Each row is one of 8 crystals of three elements, and the columns give the elastic constant C44, minimum optical phonon frequency and volume per atom. The numbers are calculated, using PBEsol as implemented in CP2K.

```
crystal     structure  C44 (GPa)  min. optical phonon at Γ (cm⁻¹)  volume per atom (Å³)
La3YN           Pm-3m      33.28                             82.2                  28.1
Ca3SnO          Pm-3m      53.09                            115.9                  22.4
YPtAs    half-Heusler      40.34                            129.5                  21.4
YGaN2           P-4m2      27.39                            127.5                  14.6
LaLuO3           P3m1      71.61                             99.6                  14.4
YInN2            R-3m      66.84                            108.2                  13.5
HfTiC2         P4/mmm     172.82                            228.1                  11.2
AlPN2             R3m      85.11                             29.0                  10.5
```

The elastic constant C44 spans from 27.39 GPa for YGaN2 up to 172.82 GPa for HfTiC2. In general, a higher elastic constant C44 comes with a smaller volume per atom in this table, with some exceptions. Not every pair fits. For Ca3SnO the elastic constant C44 is 53.09 GPa and for YGaN2 it is 27.39 GPa, so Ca3SnO is ahead there. Its volume per atom, however, is larger: 22.4 Å³ for Ca3SnO, 14.6 Å³ for YGaN2.